## The maximum shift of a host atom, defect formation energy and outward shift of the neighbours of point defects in crystals that contain antimony

Below are calculated values for 9 point defects in crystals that contain antimony. The table gives the maximum shift of a host atom, defect formation energy and outward shift of the neighbours, computed with PET-OMat-S in UPET 0.3.1.

| crystal | crystal structure | defect | max. shift of a host atom (Å) | defect formation energy (eV) | mean outward shift of neighbours (Å) |
|---|---|---|---|---|---|
| MnNiSb | half-Heusler | Sb-on-Ni antisite, cell of 24 atoms | 0.33 | 3.666 | 0.25 |
| Al2Ga4SbP5 | Cm | Sb-on-Ga antisite (site 2 of 4), cell of 24 atoms | 0.44 | 2.543 | 0.20 |
| Ga2In2SbP3 | Cmm2 | Sb-on-Ga antisite, cell of 32 atoms | 0.37 | 1.646 | 0.24 |
| Ga2In2SbAs3 | Pm | As-on-Ga antisite (next to 4 As), cell of 32 atoms | 0.16 | 1.452 | 0.11 |
| In4Sb3As | P-43m | As-on-In antisite, cell of 32 atoms | 0.07 | 1.127 | -0.03 |
| MnPtSb | half-Heusler | Mn vacancy, cell of 23 atoms | 0.07 | 0.845 | 0.07 |
| GaInSbAs | P3m1 | In-on-Ga antisite, cell of 36 atoms | 0.13 | 0.193 | 0.13 |
| ScAlSb2 | R3m | Sc-on-Al antisite, cell of 28 atoms | 0.18 | -0.626 | 0.14 |
| AlGaSbAs | P3m1 | As-on-Sb antisite, cell of 36 atoms | 0.14 | -0.658 | -0.14 |

The maximum shift of a host atom and the outward shift of the neighbours tend to rise together. A larger maximum shift of a host atom usually comes with a larger outward shift of the neighbours. The Sb-on-Ga antisite in Al2Ga4SbP5 and the Sb-on-Ni antisite in MnNiSb break the tendency. With 0.44 Å, the Sb-on-Ga antisite in Al2Ga4SbP5 has a larger maximum shift of a host atom than the Sb-on-Ni antisite in MnNiSb, which has 0.33 Å. Yet the outward shift of the neighbours of the Sb-on-Ga antisite in Al2Ga4SbP5, 0.20 Å, is smaller than that of the Sb-on-Ni antisite in MnNiSb, 0.25 Å. The outward shift of the neighbours is largest for the Sb-on-Ni antisite in MnNiSb (0.25 Å) and smallest for the As-on-Sb antisite in AlGaSbAs (-0.14 Å).

We consider neutral defects only. Their energies assume that atoms are exchanged with the pure elements.